### Calculated density and mean nearest-neighbour distance for elemental crystals

Below are calculated values of the density and mean nearest-neighbour distance for 8 elemental crystals, obtained with r2SCAN+D3(BJ) in GPAW.

| crystal | density (g/cm³) | mean nearest-neighbour distance (Å) |
|---|---|---|
| Bi (Pm-3m) | 10.30 | 3.230 |
| Se (C2/m) | 5.88 | 2.636 |
| Ge (diamond) | 5.34 | 2.448 |
| Se (C222_1) | 4.52 | 2.264 |
| P (Pm-3m) | 3.63 | 2.420 |
| Al (fcc) | 2.86 | 2.808 |
| Sr (fcc) | 2.63 | 4.276 |
| Li (bcc) | 0.57 | 2.973 |

Bi stands out with the highest density, 10.30 g/cm³, whereas the lowest value, 0.57 g/cm³, is found for Li. Across this set, knowing the mean nearest-neighbour distance of a crystal says little about its density.